Computed values of minimum direct gap, ionisation energy and mean nearest-neighbour distance for films with (11-20) faces

The table below lists the minimum direct gap, ionisation energy and mean nearest-neighbour distance of 15 films with (11-20) faces, all of which I calculated with PBEsol in VASP 6.6.1.

```json
[
  {"crystal": "LaAlO3(11-20)", "crystal structure": "R-3c", "film": "10.7 Å", "minimum direct gap (eV)": 3.7, "ionisation energy (eV)": 6.301, "mean nearest-neighbour distance (Å)": 1.968},
  {"crystal": "Zn5SeS4(11-20)", "crystal structure": "R3m", "film": "7.7 Å", "minimum direct gap (eV)": 2.4, "ionisation energy (eV)": 6.017, "mean nearest-neighbour distance (Å)": 2.277},
  {"crystal": "ZnGaPS(11-20)", "crystal structure": "R3m", "film": "7.6 Å", "minimum direct gap (eV)": 2.2, "ionisation energy (eV)": 5.709, "mean nearest-neighbour distance (Å)": 2.298},
  {"crystal": "Cd2TeSe(11-20)", "crystal structure": "P3m1", "film": "6.7 Å", "minimum direct gap (eV)": 1.7, "ionisation energy (eV)": 5.624, "mean nearest-neighbour distance (Å)": 2.640},
  {"crystal": "ZnSiN2(11-20)", "crystal structure": "R3m", "film": "6.1 Å", "minimum direct gap (eV)": 1.5, "ionisation energy (eV)": 5.695, "mean nearest-neighbour distance (Å)": 1.750},
  {"crystal": "ScAlIn2N4(11-20)", "crystal structure": "–", "film": "7 Å, Al at the surface", "minimum direct gap (eV)": 1.4, "ionisation energy (eV)": 5.619, "mean nearest-neighbour distance (Å)": 1.946},
  {"crystal": "AlGa2As3(11-20)", "crystal structure": "–", "film": "8 Å, As at the surface", "minimum direct gap (eV)": 1.4, "ionisation energy (eV)": 5.139, "mean nearest-neighbour distance (Å)": 2.438},
  {"crystal": "ZnCdAsI(11-20)", "crystal structure": "R3m", "film": "8.9 Å", "minimum direct gap (eV)": 1.3, "ionisation energy (eV)": 5.240, "mean nearest-neighbour distance (Å)": 2.489},
  {"crystal": "In2SbAs(11-20)", "crystal structure": "P3m1", "film": "6.7 Å", "minimum direct gap (eV)": 1.1, "ionisation energy (eV)": 5.013, "mean nearest-neighbour distance (Å)": 2.675},
  {"crystal": "GaInBP3(11-20)", "crystal structure": "P3m1", "film": "7.5 Å", "minimum direct gap (eV)": 1.0, "ionisation energy (eV)": 5.141, "mean nearest-neighbour distance (Å)": 2.161},
  {"crystal": "Sn2Pb3Se4S(11-20)", "crystal structure": "R3m", "film": "8.5 Å", "minimum direct gap (eV)": 0.9, "ionisation energy (eV)": 4.492, "mean nearest-neighbour distance (Å)": 2.764},
  {"crystal": "B10As2P3N5(11-20)", "crystal structure": "–", "film": "7 Å, As at the surface", "minimum direct gap (eV)": 0.8, "ionisation energy (eV)": 4.848, "mean nearest-neighbour distance (Å)": 1.636},
  {"crystal": "In5BiSb4(11-20)", "crystal structure": "R3m", "film": "9.3 Å", "minimum direct gap (eV)": 0.6, "ionisation energy (eV)": 4.480, "mean nearest-neighbour distance (Å)": 2.826},
  {"crystal": "SrCd2SbAs(11-20)", "crystal structure": "–", "film": "9 Å, As at the surface", "minimum direct gap (eV)": 0.5, "ionisation energy (eV)": 3.772, "mean nearest-neighbour distance (Å)": 2.818},
  {"crystal": "In2PN(11-20)", "crystal structure": "P3m1", "film": "9.5 Å", "minimum direct gap (eV)": 0.4, "ionisation energy (eV)": 5.056, "mean nearest-neighbour distance (Å)": 2.222}
]
```

Crystals with a larger minimum direct gap mostly have a higher ionisation energy as well, though this is a tendency and not a strict rule. For Sn2Pb3Se4S(11-20) and In2PN(11-20), the relation is reversed. The minimum direct gap of Sn2Pb3Se4S(11-20) is larger (0.9 eV against 0.4 eV), but its ionisation energy is lower (4.492 eV against 5.056 eV). The minimum direct gap ranges from 0.4 eV for In2PN(11-20) to 3.7 eV for LaAlO3(11-20).